Below you'll find 18 crystals that contain chromium with their Young's modulus and volume per atom. These are calculated values. The method was PET-OMat-S, run in UPET.

| crystal | structure | Young's modulus (GPa) | volume per atom (Å³) |
|---|---|---|---|
| LiCrTe2 | P-3m1 | 81.64 | 23.32 |
| CrCoSb4 | Fdd2 | 108.49 | 21.60 |
| Rb4CrPtF12 | R-3m | 16.83 | 18.73 |
| CrAu7 | Fm-3m | 54.48 | 17.60 |
| VCrP8 | C2 | 183.33 | 15.37 |
| CrPd4 | I4/m | 150.27 | 15.03 |
| Cr4MoAs4C | P3m1 | 243.18 | 13.23 |
| Cr2Al | I4/mmm | 227.84 | 12.86 |
| ZnCr4Ga | P4/nmm | 163.56 | 12.82 |
| Cr2BiAsO6 | R3 | 141.58 | 12.62 |
| Mn3CrCo4Ge4 | C2/m | 160.53 | 12.31 |
| Cr6SiSnB | P-6 | 168.64 | 12.30 |
| Cr2CoPd | P4/mmm | 278.60 | 12.15 |
| Ta2CrN3 | P-6 | 307.19 | 10.69 |
| TiNbCrN3 | P-3m1 | 313.03 | 9.79 |
| Ti2CrMo5N8 | P3m1 | 463.43 | 9.77 |
| CrCoO3 | R3c | 290.63 | 9.43 |
| VCrN2 | Pmm2 | 607.73 | 8.29 |

Crystals with a higher Young's modulus mostly have a smaller volume per atom. It is a tendency, not a strict rule. Against this, VCrP8 has a higher Young's modulus than Cr2BiAsO6 (183.33 GPa against 141.58 GPa). Its volume per atom, 15.37 Å³, is larger than that of Cr2BiAsO6, 12.62 Å³. The volume per atom of LiCrTe2 is the largest here, 23.32 Å³. The volume per atom of VCrN2 is the smallest, 8.29 Å³.